Density and volume per atom across crystals of space group P222_1

The table lists the density and volume per atom of 14 crystals of space group P222_1, calculated with PBE in VASP 6.6.1. The formula alone sets the mean atomic mass, so this column is not a calculated result.

```
crystal     density (g/cm³)  mean atomic mass (u)  volume per atom (Å³)
VCrS4                   2.5                 38.53                25.145
BC2O                    2.9                 12.71                 7.271
BPC2                    3.3                 16.45                 8.345
BC2N                    3.4                 12.21                 5.929
ZrSnSe2S2               3.5                 72.00                33.734
AlGaPN                  3.8                 35.42                15.526
HfSiSnO6                3.8                 46.81                20.418
LiNbSO                  3.8                 36.98                16.120
ZrWS4                   4.1                 67.22                27.542
TiSi2Ge4Sn              4.3                 64.16                24.514
AlGaAsN                 4.6                 46.41                16.584
AlInSbAs                4.7                 84.62                29.645
GaInSbAs                5.3                 95.31                29.844
CdHgSeS                 6.2                106.01                28.402
```

A higher mean atomic mass usually goes with a larger volume per atom in this set. The trend fails for CdHgSeS against ZrSnSe2S2: CdHgSeS leads in mean atomic mass (106.01 u against 72.00 u), but its volume per atom is smaller (28.402 Å³ against 33.734 Å³). Splitting the table, the 3 crystals that contain boron give a mean volume per atom of 7.182 Å³, the remaining ones 24.316 Å³. ZrSnSe2S2 has the largest volume per atom in the table, at 33.734 Å³, and BC2N the smallest, at 5.929 Å³.